# Results for crystals that contain tellurium: elastic constant C44 and shear modulus

Calculated elastic constant C44 and shear modulus for 19 crystals that contain tellurium are given in the table. The calculations used PET-MAD-S 1.6 as implemented in UPET.

\begin{tabular}{lrrr}
\hline
crystal & structure & C44 (GPa) & shear modulus (GPa) \\
\hline
Nb3Te4 & P6\_3/m & 55 & 30.3 \\
SnPb5TeSe5 & P3m1 & 36 & 22.1 \\
Ge8Sn4Te8Se3S & P3m1 & 29 & 20.4 \\
TiSn3TeS7 & R3m & 27 & 25.9 \\
Zn6TeSe2S3 & P3m1 & 26 & 30.0 \\
Zn5Te4S & R3m & 23 & 25.6 \\
ZnPbTe2 & R-3m & 23 & 18.5 \\
ZnCd2Te3 & I-4m2 & 22 & 16.3 \\
Zn4CdTe2S3 & R3m & 21 & 25.6 \\
NaYTeSe & R3m & 20 & 22.6 \\
Zn5HgTe5Se & P3m1 & 19 & 22.2 \\
Mg4TeS3 & P3m1 & 18 & 18.6 \\
Zn5Cd2Te7 & R3m & 17 & 20.1 \\
MgZn5Hg2Te8 & P3m1 & 15 & 18.9 \\
AlCuTe2 & R-3m & 13 & 21.4 \\
Mg2HgTe2S & P3m1 & 13 & 15.0 \\
ZnCdTe2 & P3m1 & 10 & 14.0 \\
GaAgTeSe & P3m1 & 7 & 11.2 \\
ZnHg3Te3Se & R3m & 6 & 10.9 \\
\hline
\end{tabular}

ZnHg3Te3Se shows the lowest elastic constant C44 (6 GPa), and Nb3Te4 the highest (55 GPa). As a rule, though not without exceptions, a higher elastic constant C44 goes together with a higher shear modulus in this table. This does not hold for ZnCd2Te3 and AlCuTe2. Although the elastic constant C44 of ZnCd2Te3 is higher (22 GPa compared with 13 GPa), its shear modulus is lower (16.3 GPa compared with 21.4 GPa). For the 3 crystals that contain tin, the elastic constant C44 averages 31 GPa. The remaining crystals average 19 GPa.